Calculations with PET-MAD-S 1.6 in UPET gave the lattice parameter a, Young's modulus and Poisson's ratio of 8 crystals of the CsCl type, which are listed in the table. No calculation was needed for the mean atomic mass, which followed from the formula.

| crystal | mean atomic mass (u) | a (Å) | Young's modulus (GPa) | Poisson's ratio |
|---|---|---|---|---|
| ZnAu | 131.2 | 3.148 | 55.68 | 0.4076 |
| TaW | 182.4 | 3.230 | 156.81 | 0.3599 |
| AlRu | 64.0 | 2.981 | 274.38 | 0.2715 |
| LiLu | 91.0 | 3.554 | 57.45 | 0.3130 |
| LaAg | 123.4 | 3.796 | 23.67 | 0.4230 |
| LuAu | 186.0 | 3.493 | 83.02 | 0.3540 |
| ZnCu | 64.5 | 2.918 | 95.65 | 0.3634 |
| ZnAg | 86.6 | 3.146 | 56.40 | 0.3943 |

A higher Poisson's ratio tended to go with a lower Young's modulus in this table. An example that did not follow was TaW against LiLu. The Poisson's ratio was 0.3599 for TaW and 0.3130 for LiLu, yet the Young's modulus of TaW (156.81 GPa) was higher than that of LiLu (57.45 GPa).